Computed lattice parameter a and density for crystals of space group P3m1 that contain phosphorus

The entries in the table are the lattice parameter a and density of 12 crystals of space group P3m1 that contain phosphorus, computed with PET-MAD-S 1.6+D3(BJ) in UPET 0.3.1. The mean atomic mass in the table is not a result of the calculations but follows directly from the chemical formula.

| crystal | a (Å) | density (g/cm³) | mean atomic mass (u) |
|---|---|---|---|
| Al2PN | 3.42 | 2.79 | 24.74 |
| Al2AsP | 3.92 | 3.10 | 39.96 |
| Al2InBP4 | 3.75 | 3.26 | 37.94 |
| Ga7InP8 | 3.86 | 4.29 | 53.17 |
| Ga3InP4 | 3.90 | 4.37 | 55.99 |
| Ga2InP3 | 3.93 | 4.42 | 57.86 |
| Cd2PCl | 4.30 | 4.45 | 72.81 |
| GaBPN | 3.18 | 4.48 | 31.38 |
| Ga5InAsP5 | 3.91 | 4.52 | 57.77 |
| Ga2PN | 3.50 | 4.99 | 46.11 |
| In2AsP | 4.22 | 5.23 | 83.88 |
| In2PN | 3.83 | 5.70 | 68.66 |

As a rule, though not always, a crystal with a larger lattice parameter a also has a higher mean atomic mass. Al2AsP and In2PN show that the rule can fail. The lattice parameter a is larger for Al2AsP (3.92 Å) than for In2PN (3.83 Å), whereas the mean atomic mass is lower for Al2AsP (39.96 u) than for In2PN (68.66 u). The mean lattice parameter a is 3.48 Å for the 4 crystals that contain nitrogen and 3.97 Å for all other crystals in the table.